### Densities of states near the Fermi level across crystals of space group P3m1, calculated values

I ran WC calculations in FLEUR for 7 crystals of space group P3m1 and collected their densities of states near the Fermi level in the table below. All structures used here had already been relaxed with r2SCAN. The column with the mean atomic mass comes from the formula alone.

```
crystal	mean atomic mass (u)	DOS within 0.2 eV of the Fermi level (states/eV per atom)
InHgPt	170.16	0.389
ZrTaC	94.73	0.997
ZrHfTiN3	59.93	0.351
TiTaC	80.28	0.983
CoNiPdSi6	43.62	0.209
HfTaC	123.82	0.936
ZrHfSiN3	56.64	0.340
```

ZrTaC has the highest density of states near the Fermi level in the table, at 0.997 states/eV per atom, and CoNiPdSi6 the lowest density of states near the Fermi level, at 0.209 states/eV per atom. The data show a positive link between density of states near the Fermi level and mean atomic mass, although some crystals may not follow it. I find that ZrTaC and InHgPt break the tendency. ZrTaC has the higher density of states near the Fermi level (0.997 states/eV per atom to 0.389 states/eV per atom), while its mean atomic mass, 94.73 u, is lower than that of InHgPt, 170.16 u. Taking only the 3 crystals that contain tantalum, I get a mean density of states near the Fermi level of 0.972 states/eV per atom, compared with 0.322 states/eV per atom for all other entries. These results say nothing about whether each crystal can be made. Some of the listed ones exist only on paper.